**Properties of films that contain titanium: work function, density of states near the Fermi level, net spin moment per atom and surface energy**

The table lists the work function, density of states near the Fermi level, net spin moment per atom and surface energy of 9 films that contain titanium, as calculated with PBE in Quantum ESPRESSO.

\begin{tabular}{lrrrrrr}
\hline
crystal & crystal structure & film & work function (eV) & DOS within 0.2 eV of the Fermi level (states/eV per atom) & net moment per atom (μB) & surface energy (J/m²) \\
\hline
TiRuO4(010) & Cmmm & 6.7 Å & 5.8 & 0.5 & 0.304 & 0.467 \\
TiVO4(010) & Cmmm & 9.9 Å & 5.4 & 0.4 & 0.167 & 0.362 \\
TiTaCoRu(110) & P4mm & 6.5 Å & 4.5 & 0.8 & 0.092 & 2.133 \\
TiCo(110) & CsCl type & 12.7 Å & 4.1 & 0.8 & 0.206 & 1.845 \\
Zr2Ti2VN5(010) & Immm & 8.8 Å & 2.7 & 0.5 & 0.154 & 1.236 \\
TiCo2Sn(110) & Heusler & 4.3 Å & 4.1 & 1.0 & 0.027 & 1.512 \\
TiFe2Mo(110) & P4/mmm & 6.3 Å & 4.5 & 0.9 & 0.090 & 2.378 \\
Ti2FeS4(001) & C2/m & 10.5 Å & 4.6 & 0.8 & 0.394 & 0.353 \\
TiIn(11-20) & WC type & 9.3 Å & 3.8 & 1.2 & 0.041 & 0.996 \\
\hline
\end{tabular}

Crystals with a higher density of states near the Fermi level mostly have a smaller net spin moment per atom. Not all crystals follow this pattern. For Ti2FeS4(001), the density of states near the Fermi level is 0.8 states/eV per atom and thus higher than the 0.4 states/eV per atom of TiVO4(010), while the net spin moment per atom of Ti2FeS4(001) (0.394 μB) is larger than that of TiVO4(010) (0.167 μB). The net spin moment per atom is largest for Ti2FeS4(001) and smallest for TiCo2Sn(110), with values of 0.394 μB and 0.027 μB respectively.